### Exercise on crystals of space group P2/c: longitudinal speed of sound and volume per atom

Using SevenNet 0.13.0 at the SevenNet-l3i5 level, we computed the longitudinal speed of sound and volume per atom of 10 crystals of space group P2/c. The table collects these results. Keep in mind that these calculations say nothing about whether every one of these crystals can actually be made. Some are known only from calculations.

<table>
<tr><th>crystal</th><th>longitudinal speed of sound (km/s)</th><th>volume per atom (Å³)</th></tr>
<tr><td>TiTaV2C4</td><td>7.934</td><td>9.89</td></tr>
<tr><td>NbAlO4</td><td>7.644</td><td>10.42</td></tr>
<tr><td>Ta3NbC4</td><td>6.487</td><td>11.30</td></tr>
<tr><td>SnSiO3</td><td>5.186</td><td>14.00</td></tr>
<tr><td>YNbO4</td><td>6.383</td><td>12.67</td></tr>
<tr><td>GaInAg2O4</td><td>4.859</td><td>13.95</td></tr>
<tr><td>Pb4SeS3</td><td>3.308</td><td>27.85</td></tr>
<tr><td>TaNb2In</td><td>4.356</td><td>19.78</td></tr>
<tr><td>AlGaCu2O4</td><td>6.588</td><td>10.76</td></tr>
<tr><td>NbGaO4</td><td>6.880</td><td>11.09</td></tr>
</table>

Crystals with a larger volume per atom mostly have a lower longitudinal speed of sound, although this is a tendency rather than a strict rule. A counterexample is found in SnSiO3 and GaInAg2O4: 14.00 Å³ against 13.95 Å³ in volume per atom, so SnSiO3 has the larger volume per atom, but 5.186 km/s against 4.859 km/s in longitudinal speed of sound, so its longitudinal speed of sound is higher. Averaged over the 6 crystals that contain oxygen, the volume per atom is 12.15 Å³. For the remaining crystals the average is 17.21 Å³. Of the crystals in the table, Pb4SeS3 has the largest volume per atom, 27.85 Å³, and TiTaV2C4 has the smallest, 9.89 Å³.